**Results for films with (11-20) faces that contain tellurium: mean nearest-neighbour distance, ionisation energy and band gap**

Runs in the unnamed plane-wave code with PBEsol gave the mean nearest-neighbour distance, ionisation energy and band gap of the 9 films with (11-20) faces that contain tellurium listed in the table.

```
crystal	crystal structure	film	mean nearest-neighbour distance (Å)	ionisation energy (eV)	band gap (eV)
Cd4TeS3(11-20)	R-3m	3.9 Å	2.51	5.24	1.1
Cd2TeSe(11-20)	P3m1	6.7 Å	2.63	5.62	1.7
CdHgTeSe(11-20)	R3m	6.7 Å	2.65	5.25	0.9
AlAuTe2(11-20)	P3m1	6.6 Å	2.65	5.16	0.5
Ge3TeSeS(11-20)	P3m1	4.0 Å	2.53	4.98	1.0
Zn2BeTeSe2(11-20)	P3m1	6.0 Å	2.32	5.62	1.7
Zn5Te2Se2S(11-20)	R3m	4.1 Å	2.39	5.64	2.5
Mn3Cd2Te5(11-20)	R3m	4.5 Å	2.66	4.60	0.4
GeSnTe2(11-20)	R3m	10.7 Å	2.81	4.60	0.4
```

The largest mean nearest-neighbour distance in the table was found for GeSnTe2(11-20), at 2.81 Å. The smallest mean nearest-neighbour distance was that of Zn2BeTeSe2(11-20), at 2.32 Å. A larger band gap tended to go with a smaller mean nearest-neighbour distance in this table. Against this tendency, the mean nearest-neighbour distance of Cd2TeSe(11-20) (2.63 Å) was larger than that of Cd4TeS3(11-20) (2.51 Å), even though Cd2TeSe(11-20) had the larger band gap (1.7 eV against 1.1 eV).